The longitudinal speed of sound, elastic constant C13 and Poisson's ratio of 15 crystals of two elements have been calculated with PET-OMAD-S, using UPET. The results are collected in the following table.

```
crystal	structure	longitudinal speed of sound (km/s)	C13 (GPa)	Poisson's ratio
TiMo3	R-3m	5.8	184	0.35
NbN	I4_1md	8.1	152	0.24
ZrN	NiAs type	7.3	150	0.28
ZnNi	P4/mmm	5.4	138	0.30
Zn4C3	R-3m	5.2	102	0.42
AlAg8	I4/mmm	4.1	97	0.35
CuAg	R-3m	4.3	92	0.36
Al3Ni	P-6m2	6.2	72	0.35
Al5Ag3	P4/mmm	4.6	61	0.39
HgSe	wurtzite	2.9	36	0.38
Si3Ge7	R3m	5.3	35	0.25
Sc2Ge	P6_3/mmc	5.4	32	0.27
HgTe	P3_121	2.3	28	0.32
Li2Ge5	P4/mbm	4.2	26	0.29
BaIn2	P4/nmm	2.7	20	0.30
```

Crystals with a higher elastic constant C13 tend to have a higher longitudinal speed of sound as well. Against the trend, a higher elastic constant C13 is found for AlAg8 than for Sc2Ge (97 GPa and 32 GPa), whereas the longitudinal speed of sound of AlAg8 is lower: 4.1 km/s, compared with 5.4 km/s. For the 3 entries that contain germanium, the mean elastic constant C13 comes to 31 GPa. The other entries give a mean of 94 GPa. The elastic constant C13 ranges from 20 GPa for BaIn2 to 184 GPa for TiMo3.